# Calculated electron affinity and band gap of films that contain silver

The table lists 11 films that contain silver with their electron affinity and band gap. All values were calculated with HSE06 in VASP 6.6.1. The crystal structures had been relaxed with r2SCAN before these calculations.

| crystal | crystal structure | film | electron affinity (eV) | band gap (eV) |
|---|---|---|---|---|
| Zn2AgBO4(100) | I-42m | 7.1 Å | 5.239 | 2.125 |
| InAgSe2(110) | I-42d | 8.6 Å | 4.275 | 1.986 |
| Ag2O(111) | Pn-3m | 10.9 Å | 4.298 | 1.446 |
| CuAgS(010) | Cmcm | 10.1 Å | 4.226 | 1.302 |
| Ag2HgGeSe4(100) | I-42m | 14.7 Å | 5.313 | 1.128 |
| Ag2O3(110) | Fdd2 | 12.1 Å | 6.138 | 0.899 |
| BaAgBi(11-20) | P6_3/mmc | 9.8 Å | 2.944 | 0.853 |
| AgSbSe(010) | Pnma | 4.3 Å | 4.494 | 0.808 |
| In2AgAsSe2(100) | I-4m2 | 8.5 Å | 4.513 | 0.518 |
| BaAgAs(11-20) | P6_3/mmc | 6.8 Å | 3.402 | 0.512 |
| Ag2PdO2(010) | Immm | 4.5 Å | 5.121 | 0.434 |

Zn2AgBO4(100) has the largest band gap, with 2.125 eV. Ag2PdO2(010) has the smallest, with 0.434 eV. No clear link between the band gap and the electron affinity appears in these data.